## Crystals of space group Cmcm that contain selenium, calculated band gap and volume per atom

The table lists band gap and volume per atom for 8 crystals of space group Cmcm that contain selenium, calculated with r2SCAN in VASP. Mean atomic masses are fixed by the formulas and need no calculation.

| crystal | band gap (eV) | volume per atom (Å³) | mean atomic mass (u) |
|---|---|---|---|
| TaNbSe5 | 0.0 | 39.4 | 95.5 |
| CsHgSe | 0.0 | 38.2 | 137.5 |
| RbAuSe | 2.1 | 33.0 | 120.5 |
| CaSe4S | 0.0 | 30.6 | 64.7 |
| VSe | 1.1 | 18.5 | 65.0 |
| CoHSe2 | 0.0 | 16.4 | 54.5 |
| Na2SeO4 | 4.2 | 13.6 | 27.0 |
| Li2SeO4 | 4.4 | 10.8 | 22.4 |

A larger band gap tends to go with a smaller volume per atom. Against this tendency, the band gap of RbAuSe exceeds that of CoHSe2 (2.1 eV against 0.0 eV), while its volume per atom is larger: 33.0 Å³ against 16.4 Å³.